Below are formation energy, maximum atomic spin moment and volume per atom of 16 crystals that contain silver. None of the values is measured. They were computed in VASP with PBE+U. Mean atomic mass is derived from the formula. It is not an output of the calculations.

| crystal | structure | formation energy (eV/atom) | max. spin moment of an atom (μB) | mean atomic mass (u) | volume per atom (Å³) |
|---|---|---|---|---|---|
| Gd3Ag3Pt | R-3 | -0.51 | 6.96 | 141.49 | 23.77 |
| EuAg2Te2 | Pnma | -0.86 | 6.75 | 124.58 | 29.00 |
| MnNi2Ag6O6 | C2/c | -0.61 | 4.56 | 61.04 | 15.77 |
| Co2Cu3Ag8O10 | Cm | -0.61 | 1.91 | 57.89 | 14.77 |
| V2Ag6O7 | P2/c | -1.19 | 0.00 | 57.41 | 15.83 |
| Rb3MnAgO4 | C2/c | -1.44 | 3.78 | 53.69 | 21.54 |
| CrCoAg2O4 | C2/m | -1.22 | 2.94 | 48.83 | 11.32 |
| CrNiAg2O4 | C2/c | -1.26 | 2.90 | 48.80 | 12.28 |
| CoAg2SiO4 | Pc | -1.65 | 2.70 | 45.84 | 13.49 |
| VCuAgO3 | Pnna | -1.38 | 1.26 | 45.06 | 11.54 |
| MnAgF3 | R-3 | -2.24 | 4.67 | 43.96 | 15.52 |
| CrAg2F6 | P-3m1 | -2.07 | 2.86 | 42.41 | 14.75 |
| MnNiAg2F7 | Imma | -2.10 | 3.89 | 42.03 | 13.83 |
| V2AgO4 | Pmma | -2.03 | 1.86 | 39.11 | 14.39 |
| NaCr3AgO7 | Fmmm | -1.77 | 2.62 | 33.24 | 11.45 |
| Co2AgP2O8 | P2_1/c | -2.00 | 2.76 | 31.98 | 12.38 |

Sorting by mean atomic mass roughly sorts by formation energy too. The crystals with a higher mean atomic mass mostly show a higher formation energy. MnAgF3 and NaCr3AgO7 form an exception. MnAgF3 has a higher mean atomic mass (43.96 u against 33.24 u). Its formation energy is lower all the same (-2.24 eV/atom against -1.77 eV/atom). The tendency also breaks for MnNiAg2F7 and Co2AgP2O8. MnNiAg2F7 leads in mean atomic mass with 42.03 u to 31.98 u. Its formation energy of -2.10 eV/atom is nonetheless lower than the -2.00 eV/atom found for Co2AgP2O8. At the top of the formation energy range is Gd3Ag3Pt, with -0.51 eV/atom. At the bottom is MnAgF3, with -2.24 eV/atom.